We calculated the density of states near the Fermi level and work function of 15 films with (0001) faces with PBEsol in VASP and give the results in the table. Structural relaxation was done first, with PBE, and the calculations here were run on the resulting structures.

```
crystal	crystal structure	film	DOS within 0.2 eV of the Fermi level (states/eV per atom)	work function (eV)
ZnPd3(0001)	P6_3/mmc	6.8 Å	1.2	5.085
NbCo3(0001)	P6_3/mmc	8.3 Å	1.9	5.052
AlCo2Si2(0001)	P-3m1	13.9 Å	0.3	5.014
NbAlC2(0001)	–	9 Å, Al at the surface	0.3	5.000
Ag(0001)	–	12 Å, Ag at the surface	0.3	4.630
Mn3Sn(0001)	P6_3/mmc	8.6 Å	1.1	4.500
GeSn(0001)	P-6m2	14.4 Å, H-capped	0.0	4.480
TaSi2(0001)	P6_222	4.4 Å	0.6	4.429
NbGe2(0001)	P6_222	11.4 Å	0.8	4.314
ScHf3(0001)	–	10 Å, Hf at the surface	1.3	4.241
In(0001)	–	14 Å, In at the surface	0.5	3.961
Sc2Hf3Ta3(0001)	–	10 Å, Ta at the surface	1.2	3.862
TaNb3Mn2(0001)	–	11 Å, Ta at the surface	1.0	3.639
Lu(0001)	hcp	10.9 Å	2.3	3.433
Li2AuP(0001)	P6_3/mmc	15.6 Å	0.1	2.022
```

Sorted by work function, the crystals show no clear pattern in their densities of states near the Fermi level.